### Reading a table of aluminium interstitials: maximum shift of a host atom and defect formation energy

The table below lists the maximum shift of a host atom and defect formation energy of 15 aluminium interstitials, all calculated with MACE-MPA-0 in MACE.

```
crystal     crystal structure                                                                     defect  max. shift of a host atom (Å)  defect formation energy (eV)
Cd2SnO4                  Pbam                                          Al interstitial, cell of 29 atoms                            1.1                           0.2
AlInSbN                   R3m                                          Al interstitial, cell of 29 atoms                            1.7                           0.4
Al4CuRu                P4/mmm                                          Al interstitial, cell of 25 atoms                            0.3                           0.6
AlGaIn2O6               P-6m2                                          Al interstitial, cell of 31 atoms                            1.9                           0.8
Al4As3P                  Amm2                                          Al interstitial, cell of 65 atoms                            0.2                           1.6
Al4SbAsP2                  Cm                                          Al interstitial, cell of 33 atoms                            0.2                           1.8
Al2PN                    P3m1                                          Al interstitial, cell of 37 atoms                            1.1                           1.9
Al2GaIn2P5                R3m                                          Al interstitial, cell of 31 atoms                            2.3                           2.0
Al                        fcc                                          Al interstitial, cell of 37 atoms                            1.2                           2.4
Al2GaP3                  P3m1                                          Al interstitial, cell of 25 atoms                            0.1                           2.6
AlGaIn2N4                  Pm                                          Al interstitial, cell of 33 atoms                            0.9                           3.0
MgAlInO4                  R3m                                          Al interstitial, cell of 29 atoms                            0.9                           3.6
AlGa5N6                  P31m                                          Al interstitial, cell of 37 atoms                            1.1                           4.8
GaAlN2                   P3m1                                          Al interstitial, cell of 37 atoms                            1.2                           5.3
AlN                  wurtzite  Al interstitial, +1% biaxial strain in the (0001) plane, cell of 37 atoms                            1.7                           7.1
```

Setting the maximum shift of a host atom against the defect formation energy, we find no consistent pattern in these crystals. At one end of the range of defect formation energies stands the Al interstitial in AlN, with 7.1 eV. At the other end is the Al interstitial in Cd2SnO4, with 0.2 eV. The 6 crystals that contain nitrogen have a mean defect formation energy of 3.8 eV, while the others average 1.7 eV.

The defects are neutral, and their energies are for atoms exchanged with the pure elements.